### Computed values for crystals of space group P-42m that contain oxygen: electronic permittivity and lattice parameter a

This table lists the electronic permittivity and lattice parameter a of 6 crystals of space group P-42m that contain oxygen. All values were calculated with PBE in VASP 6.6.1.

| crystal | electronic relative permittivity | a (Å) |
|---|---|---|
| NaSr2LaTi4O12 | 6.441 | 5.520 |
| NaLaTi4Pb2O12 | 7.492 | 5.540 |
| ZrHf2TiO8 | 5.577 | 5.079 |
| Zr2HfTiO8 | 5.693 | 5.101 |
| Hf2TiSnO8 | 5.541 | 5.140 |
| NaSrLaTi4PbO12 | 6.945 | 5.531 |

Which crystal has the largest lattice parameter a? It is NaLaTi4Pb2O12, at 5.540 Å. The smallest belongs to ZrHf2TiO8, at 5.079 Å. The electronic permittivity and the lattice parameter a tend to rise together in this table. A crystal with a higher electronic permittivity will most often have a larger lattice parameter a. A few may break the pattern. Here is a case that breaks the rule. ZrHf2TiO8 has an electronic permittivity of 5.577, Hf2TiSnO8 one of 5.541. So the electronic permittivity is higher for ZrHf2TiO8. Its lattice parameter a is 5.079 Å, though, and that is smaller than 5.140 Å for Hf2TiSnO8. Compare two groups. Group one: the 3 crystals that contain lanthanum, with a mean lattice parameter a of 5.530 Å. Group two: the rest, with 5.107 Å.